The table lists 9 crystals of space group P4/nmm with their lattice parameter a, band gap and density. We calculated these values with r2SCAN+D3(BJ), using the unnamed code. The mean atomic mass follows from the composition. It is not an output of the calculations.

```
crystal    a (Å)  mean atomic mass (u)  band gap (eV)  density (g/cm³)
CaClF      3.853                 31.51           6.28            3.110
CaGaC      3.620                 40.60           0.00            3.914
SrClF      4.104                 47.36           6.49            4.034
BaClF      4.384                 63.93           5.93            4.598
ZnSe       4.069                 72.18           2.09            5.406
ZnCuSn2O4  3.812                 53.79           0.00            6.259
V2Se       3.127                 60.29           0.00            6.478
LuBiS2O    3.855                 92.81           1.00            7.443
HfCd       3.031                145.45           0.00           11.543
```

A larger band gap usually goes with a larger lattice parameter a in this set. Compare CaClF with ZnSe. The band gap is larger for CaClF (6.28 eV against 2.09 eV). The lattice parameter a is smaller for CaClF (3.853 Å against 4.069 Å). We separate the 3 crystals that contain chlorine from the rest. Their mean band gap is 6.23 eV, against 0.52 eV for the others. Along the series CaClF 6.28 eV, SrClF 6.49 eV, BaClF 5.93 eV, one element moves down its group. The band gap does not change in one direction throughout.